**Calculated minimum direct gap and electron affinity of films with (10-10) faces**

The following 6 films with (10-10) faces are shown with minimum direct gap and electron affinity. The calculations used PW91 and were run in VASP. The structures were relaxed with PBE before these calculations.

```
crystal,crystal structure,film,minimum direct gap (eV),electron affinity (eV)
SiC(10-10),P6_3mc,"10.7 Å, H-capped",2.6,2.46
AlN(10-10),wurtzite,5.4 Å,2.6,3.22
SiGe3(10-10),P6_3mc,"13.9 Å, H-capped",0.6,3.80
PbS(10-10),P6_3mc,7.1 Å,0.9,4.16
GaIn5P6(10-10),P31m,18.7 Å,1.0,4.20
Pb4SeS3(10-10),R-3m,6.2 Å,0.3,4.35
```

Pb4SeS3(10-10) has the largest electron affinity in the table, 4.35 eV. SiC(10-10) has the smallest electron affinity, 2.46 eV. Where the electron affinity is larger, the minimum direct gap is mostly smaller. An exception is GaIn5P6(10-10). It has a larger electron affinity than SiGe3(10-10) (4.20 eV and 3.80 eV), yet a larger minimum direct gap (1.0 eV and 0.6 eV).